### Computed elastic constant C44, elastic constant C11 and bulk modulus for crystals of space group F-43m

Listed here are 9 crystals of space group F-43m with their elastic constant C44, elastic constant C11 and bulk modulus, calculated with MACE-MPA-0 in MACE.

| crystal | C44 (GPa) | C11 (GPa) | bulk modulus (GPa) |
|---|---|---|---|
| LuZnAlPd | 15 | 120 | 103.4 |
| Cr4AlCuTe8 | 24 | 82 | 56.1 |
| CaTaFe4 | 56 | 188 | 143.0 |
| BaSnSO6 | 97 | 219 | 119.7 |
| AlCu2Ru | 108 | 208 | 180.3 |
| AlCoCuRh | 108 | 219 | 175.8 |
| ScNbIr6B | 134 | 482 | 299.2 |
| ScVIr6B | 136 | 480 | 291.7 |
| ScTaIr6B | 146 | 514 | 319.4 |

There is a tendency for the bulk modulus to increase with the elastic constant C44. Compare Cr4AlCuTe8 and LuZnAlPd. The elastic constant C44 is 24 GPa for Cr4AlCuTe8 and 15 GPa for LuZnAlPd. The bulk modulus of Cr4AlCuTe8, 56.1 GPa, is nevertheless lower than that of LuZnAlPd, 103.4 GPa. Crystals that contain iridium (3 of them) have a mean bulk modulus of 303.4 GPa, compared with 129.7 GPa for the others.